# Ionisation energy, electron affinity and minimum direct gap for a set of films with (001) faces

This data set holds 11 films with (001) faces with their ionisation energy, electron affinity and minimum direct gap, all calculated with WC using SIESTA 5.4.2. The crystal structures had been relaxed with PBEsol before these calculations.

```
crystal          crystal structure    film  ionisation energy (eV)  electron affinity (eV)  minimum direct gap (eV)
PbS(001)                 rock salt   8.9 Å                   4.361                    3.46                     0.90
TiCu4S4(001)                 I-42m   5.2 Å                   5.065                    4.33                     1.20
Al2Ga2GeO8(001)               C2/m  22.9 Å                   6.760                    5.36                     1.40
ZrTiO4(001)                   P2/c  10.2 Å                   5.848                    3.59                     2.25
HfTiO4(001)                   P2/c   7.6 Å                   5.901                    3.57                     2.34
SiGeN2O(001)                  P2_1   4.8 Å                   6.467                    3.90                     2.89
CdSe2O5(001)                  C2/c  13.1 Å                   6.572                    3.56                     3.11
ZrHfO4(001)                   P2_1  15.6 Å                   4.253                    0.85                     3.41
LaScO3(001)                   Pnma  11.3 Å                   5.465                    1.83                     3.64
SrWO4(001)                  I4_1/a   5.9 Å                   6.739                    2.26                     4.48
CsSrBr3(001)                  Pnma   8.1 Å                   6.046                    1.48                     4.56
```

Where the minimum direct gap was larger, the electron affinity was mostly smaller. SiGeN2O(001) and PbS(001) did not fit this. The minimum direct gap of SiGeN2O(001) was larger (2.89 eV against 0.90 eV), but its electron affinity, 3.90 eV, was larger than the 3.46 eV of PbS(001). Another exception was found for SrWO4(001), which had a larger minimum direct gap than ZrHfO4(001) (4.48 eV and 3.41 eV) but an electron affinity that was larger (2.26 eV and 0.85 eV). The minimum direct gap ranged from 0.90 eV for PbS(001) to 4.56 eV for CsSrBr3(001).